# Calculated work function, band gap, surface energy and mean nearest-neighbour distance for films with (010) faces that contain arsenic

This file holds work function, band gap, surface energy and mean nearest-neighbour distance for 11 films with (010) faces that contain arsenic. The values come from PBEsol calculations run in VASP.

\begin{tabular}{lrrrrrr}
\hline
crystal & crystal structure & film & work function (eV) & band gap (eV) & surface energy (J/m²) & mean nearest-neighbour distance (Å) \\
\hline
ZnAsS(010) & Pnma & 5.5 Å & 4.9 & 0.0 & 0.472 & 2.3269 \\
GaIn2Sb2As(010) & Imm2 & 6.6 Å & 4.6 & 0.0 & 0.535 & 2.6609 \\
Al2Ga3Sb4As(010) & Cm & 6.4 Å & 4.9 & 0.0 & 0.627 & 2.5751 \\
Ga3SbAs2(010) & Imm2 & 6.2 Å & 4.7 & 0.0 & 0.694 & 2.4875 \\
CoAs(010) & Pnma & 3.4 Å & 4.9 & 0.0 & 0.888 & 2.3002 \\
GaNi2As(010) & Pmc2\_1 & 11.4 Å & 4.6 & 0.0 & 1.565 & 2.3091 \\
HfMoAs4(010) & Cm & 10.1 Å & 4.5 & 0.0 & 1.643 & 2.5542 \\
TaNbAs4(010) & Cm & 5.1 Å & 4.4 & 0.0 & 1.867 & 2.5582 \\
CrFeAs2(010) & Pmc2\_1 & 6.0 Å & 3.9 & 0.0 & 2.006 & 2.2952 \\
TaNbAsP(010) & Pc & 9.6 Å & 4.2 & 0.0 & 2.246 & 2.4918 \\
Ta2AsP(010) & Imm2 & 5.1 Å & 4.6 & 0.0 & 2.897 & 2.5060 \\
\hline
\end{tabular}

The highest surface energy belongs to Ta2AsP(010) (2.897 J/m²). The lowest surface energy belongs to ZnAsS(010) (0.472 J/m²). Crystals with a higher surface energy mostly have a smaller work function. There are exceptions. CoAs(010) is an exception. Its surface energy is higher than that of GaIn2Sb2As(010) (0.888 J/m² against 0.535 J/m²). Yet its work function is larger: 4.9 eV against 4.6 eV. Ta2AsP(010) and TaNbAs4(010) are another exception. Ta2AsP(010) has the higher surface energy (2.897 J/m² against 1.867 J/m²), but its work function is larger: 4.6 eV against 4.4 eV. For the 3 crystals that contain tantalum, the surface energy averages 2.337 J/m². For the remaining crystals it averages 1.054 J/m².